### Minimum direct gaps for a set of crystals of four elements

For 12 crystals of four elements, the minimum direct gaps were calculated with TASK in GPAW, and the results are collected in the table. Structural relaxation was done beforehand with r2SCAN, a different method from that of the calculations themselves. The column for mean atomic mass is derived from the formula rather than from the calculations.

```
crystal      structure  minimum direct gap (eV)  mean atomic mass (u)
Ca2Mg4Bi3Sb       P3m1                    2.512                 92.61
Zn5PbTe5S         P3m1                    1.672                100.35
Ba3ZrSn2O9       P-3m1                    4.586                 58.98
Ca2Mg4Bi3As       P3m1                    2.172                 87.92
BaTi2PbO6       P4/mmm                    2.699                 53.63
Ca2Mg4Bi3P        P3m1                    2.192                 83.53
TiCu2HgS4        I-42m                    0.673                 62.97
Ba2TiPbO6        Fm-3m                    2.255                 62.57
NaLi2LaBi2       P-3m1                    1.829                 98.96
CdCu2SiTe4        Ama2                    0.886                 97.25
LaYAl2O6        P4/mmm                    4.855                 37.78
LaLuAl2O6        P-3m1                    5.614                 46.38
```

Of the crystals in the table, LaLuAl2O6 has the largest minimum direct gap at 5.614 eV, and TiCu2HgS4 has the smallest, at 0.673 eV. There is a tendency for the minimum direct gap to be smaller where the mean atomic mass is higher. The trend does not hold everywhere. Compared with TiCu2HgS4, Ca2Mg4Bi3Sb has a higher mean atomic mass (92.61 u against 62.97 u), but its minimum direct gap is larger (2.512 eV against 0.673 eV). Along Ca2Mg4Bi3P 2.192 eV, Ca2Mg4Bi3As 2.172 eV, Ca2Mg4Bi3Sb 2.512 eV, one element changes down a single group, and the minimum direct gap goes up and down rather than in one direction. On average, the minimum direct gap is 4.002 eV for the 5 crystals that contain oxygen and 1.705 eV for the rest.